### Calculated change in volume per atom and distance to the site's neighbours for point defects in crystals that contain hafnium

Here we collect 13 point defects in crystals that contain hafnium and list their change in volume per atom and distance to the site's neighbours. All values were calculated with MACE-MPA-0+D3(BJ), using MACE.

| crystal | crystal structure | defect | change in volume (%) | mean distance to neighbours (Å) |
|---|---|---|---|---|
| Hf3Ti3N4O6 | Amm2 | 8.33% Cl | 2.1 | 2.571 |
| ZrHfSeS3 | P3m1 | P-doped, cell of 24 atoms | -0.5 | 2.580 |
| ZrHfTi2S8 | P2/m | Sb-doped, cell of 24 atoms | 2.8 | 2.591 |
| ZrHfSe4 | P-3m1 | Sb-doped, cell of 24 atoms | -0.6 | 2.933 |
| Ba2ZrHfO6 | Fm-3m | Sr-doped, cell of 40 atoms | -0.5 | 2.942 |
| Ba2HfTiO6 | P4mm | F-doped, cell of 30 atoms | 1.0 | 2.241 |
| Ba2HfO4 | I4/mmm | Ta-doped, cell of 35 atoms | 0.4 | 2.024 |
| HfSeS | P3m1 | 11.1% Ga, +1% biaxial strain in the (0001) plane | -0.7 | 2.582 |
| Hf2TiSe3S3 | P3m1 | 8.33% As | 0.4 | 2.520 |
| ZrHf2Se6 | P-3m1 | Bi-doped, cell of 36 atoms | 2.3 | 2.840 |
| Hf3Si3N8 | R3 | C-doped, cell of 28 atoms | -0.7 | 1.837 |
| ZrHfGe2O8 | I-4 | 25% Ga | 1.2 | 1.872 |
| HfSnO4 | Cmmm | In-doped, −0.8% biaxial strain in the (010) plane, cell of 24 atoms | 0.9 | 2.142 |

Of all the crystals listed, Sr-doped Ba2ZrHfO6 has the largest distance to the site's neighbours (2.942 Å) and C-doped Hf3Si3N8 the smallest (1.837 Å). In this table there is no clear relation between change in volume per atom and distance to the site's neighbours. Among the crystals that contain selenium, of which there are 5, the distance to the site's neighbours averages 2.691 Å. The rest of the table averages 2.277 Å.